## Computed work function, mean nearest-neighbour distance and surface energy: films that contain germanium

In this example we computed the work function, mean nearest-neighbour distance and surface energy of 12 films that contain germanium. Every calculation used PBEsol and was run in GPAW.

```
crystal         crystal structure    film  work function (eV)  mean nearest-neighbour distance (Å)  surface energy (J/m²)
BaGe3(10-11)             P6_3/mmc   7.7 Å               3.755                               2.7904                  0.485
Ge5C3(010)                     Cm   8.4 Å               4.390                               1.8724                  0.523
Ba3Ge2(100)              P4_32_12  12.5 Å               2.494                               3.0143                  0.613
LaIrGe3(100)                 I4mm   6.6 Å               4.129                               2.5681                  1.171
Ti2SiGe(100)                 C2/m   8.7 Å               3.788                               2.6092                  1.256
Y2Al2SiGe(010)               Amm2   4.0 Å               3.666                               2.6742                  1.344
HfGe2(010)                   Cmcm   7.4 Å               4.224                               2.7083                  1.415
NbReGe4(100)                 C2/m   8.3 Å               4.671                               2.6534                  1.456
PdGe(100)                    Pnma  11.4 Å               4.705                               2.4869                  1.585
CoPtSiGe(100)              Pmn2_1   5.2 Å               4.811                               2.3033                  1.919
RuMoGe2(100)                 P2_1   9.8 Å               4.633                               2.4652                  2.277
Hf3Ge2(100)                P4/mbm  10.6 Å               3.927                               2.6878                  2.383
```

When we sorted the crystals by mean nearest-neighbour distance, the work function mostly went the other way: where the mean nearest-neighbour distance was larger, the work function was usually smaller. Not all crystals followed this. Compared with Ti2SiGe(100), HfGe2(010) had a larger mean nearest-neighbour distance, 2.7083 Å against 2.6092 Å, and still a larger work function, 4.224 eV against 3.788 eV. Of all the crystals, Ba3Ge2(100) had the largest mean nearest-neighbour distance (3.0143 Å), while Ge5C3(010) had the smallest (1.8724 Å).